### Calculated density, formation energy and volume per atom for crystals that contain fluorine

For 9 crystals that contain fluorine, the density, formation energy and volume per atom were calculated with rSCAN in GPAW 26.7.0 and are given in the table. The mean atomic mass column follows directly from the formula, not from the calculations.

<table>
<tr><th>crystal</th><th>structure</th><th>mean atomic mass (u)</th><th>density (g/cm³)</th><th>formation energy (eV/atom)</th><th>volume per atom (Å³)</th></tr>
<tr><td>LiF</td><td>rock salt</td><td>13.0</td><td>2.662</td><td>-3.1537</td><td>8.1</td></tr>
<tr><td>LiScF4</td><td>R-3m</td><td>21.3</td><td>3.218</td><td>-3.7969</td><td>11.0</td></tr>
<tr><td>NaScF4</td><td>R-3m</td><td>24.0</td><td>3.333</td><td>-3.8289</td><td>12.0</td></tr>
<tr><td>RbK3F4</td><td>Pm-3m</td><td>34.8</td><td>2.961</td><td>-2.8807</td><td>19.5</td></tr>
<tr><td>TiSnF6</td><td>Fm-3m</td><td>35.1</td><td>3.039</td><td>-3.1602</td><td>19.2</td></tr>
<tr><td>ScAgF4</td><td>R-3m</td><td>38.1</td><td>4.890</td><td>-3.1885</td><td>12.9</td></tr>
<tr><td>Cd4H5F3</td><td>P-43m</td><td>42.6</td><td>5.992</td><td>-0.6317</td><td>11.8</td></tr>
<tr><td>Rb3KF4</td><td>Pm-3m</td><td>46.4</td><td>3.622</td><td>-2.8485</td><td>21.3</td></tr>
<tr><td>LuYF6</td><td>Fm-3m</td><td>47.2</td><td>3.934</td><td>-4.3690</td><td>19.9</td></tr>
</table>

For these crystals, the mean atomic mass shows no clear dependence on the formation energy. Among the crystals listed, the formation energy is highest for Cd4H5F3 at -0.6317 eV/atom and lowest for LuYF6 at -4.3690 eV/atom.